All values below come from PBE calculations in GPAW and give the outward shift of the neighbours and maximum shift of a host atom of 15 point defects in crystals that contain gallium.

| crystal | crystal structure | defect | mean outward shift of neighbours (Å) | max. shift of a host atom (Å) |
|---|---|---|---|---|
| Ga4InAs5 | R3m | In-on-Ga antisite (site 2 of 4), cell of 30 atoms | 0.121 | 0.1 |
| Ga5In2As7 | Cm | As-on-Ga antisite (site 3 of 5), cell of 28 atoms | 0.106 | 0.1 |
| Ga2Pt | antifluorite | Ga vacancy, cell of 23 atoms | 0.067 | 0.1 |
| GaIn2Te3 | Immm | Te-on-In antisite, cell of 30 atoms | 0.064 | 0.1 |
| TaGaC2 | R3m | Ga-on-Ta antisite, cell of 28 atoms | 0.034 | 0.1 |
| ScGaS3 | – | Sc vacancy, sheet, cell of 34 atoms | 0.002 | 0.1 |
| Ga5SbAs4 | Cm | Ga-on-As antisite (site 2 of 4), cell of 30 atoms | -0.025 | 0.1 |
| AlGa2Sb3 | P3m1 | Al-on-Sb antisite (next to 3 Al and 1 Ga), cell of 24 atoms | -0.071 | 0.1 |
| AlGaInAs3 | Cm | As vacancy (site 1 of 6), cell of 23 atoms | -0.086 | 0.8 |
| Ga4SbAs3 | R3m | Sb vacancy, cell of 31 atoms | -0.135 | 0.6 |
| Al2GaAs2P | P3m1 | As vacancy (next to 3 Al and 1 Ga), cell of 23 atoms | -0.167 | 0.6 |
| AlGa2As3 | Imm2 | As vacancy (next to 1 Al and 3 Ga), cell of 29 atoms | -0.191 | 0.6 |
| AlGa4As5 | Cm | As vacancy (site 5 of 5), cell of 29 atoms | -0.227 | 0.5 |
| Ga2NiS4 | – | Ga vacancy, sheet, cell of 27 atoms | -0.266 | 0.4 |
| AlGa2SbAs2 | Imm2 | Sb vacancy, cell of 29 atoms | -0.455 | 0.6 |

Crystals with a larger outward shift of the neighbours tend to have a smaller maximum shift of a host atom. Compare the As vacancy in AlGaInAs3 with the Ga vacancy in Ga2NiS4: the outward shift of the neighbours of the As vacancy in AlGaInAs3 is larger at -0.086 Å (against -0.266 Å), but its maximum shift of a host atom of 0.8 Å is larger than the 0.4 Å of the Ga vacancy in Ga2NiS4. At the top in outward shift of the neighbours stands the In-on-Ga antisite in Ga4InAs5 with 0.121 Å, at the bottom the Sb vacancy in AlGa2SbAs2 with -0.455 Å.